The table lists the Debye temperature, bulk modulus and density of 16 elemental crystals, calculated with PBE in CP2K.

| crystal | elastic Debye temperature (K) | bulk modulus (GPa) | density (g/cm³) |
|---|---|---|---|
| C (diamond) | 2222.6 | 430 | 3.492 |
| Sc (P6/mmm) | 342.2 | 54 | 3.046 |
| Sn (diamond) | 196.9 | 35 | 5.301 |
| V (bcc) | 326.0 | 181 | 6.246 |
| Sn (P6_3/mmc) | 197.3 | 35 | 5.306 |
| Ru (hcp) | 557.5 | 315 | 12.093 |
| Hf (fcc) | 224.6 | 101 | 13.118 |
| Pd (hcp) | 245.9 | 169 | 11.374 |
| Sc (fcc) | 306.2 | 52 | 3.020 |
| Zr (fcc) | 264.0 | 91 | 6.527 |
| Tc (hcp) | 477.6 | 296 | 11.112 |
| Y (fcc) | 231.2 | 40 | 4.520 |
| Ge (R-3) | 312.7 | 56 | 5.531 |
| Ba (bcc) | 104.7 | 9 | 3.591 |
| Au (fcc) | 138.6 | 147 | 18.318 |
| Tc (fcc) | 478.1 | 302 | 11.091 |

At the extremes of bulk modulus stand C with 430 GPa and Ba with 9 GPa. Broadly, bulk modulus and Debye temperature rise together, so a higher bulk modulus usually means a higher Debye temperature. Pd goes against this: its bulk modulus is higher than that of Sc (P6/mmm) (169 GPa against 54 GPa), yet its Debye temperature is lower (245.9 K against 342.2 K).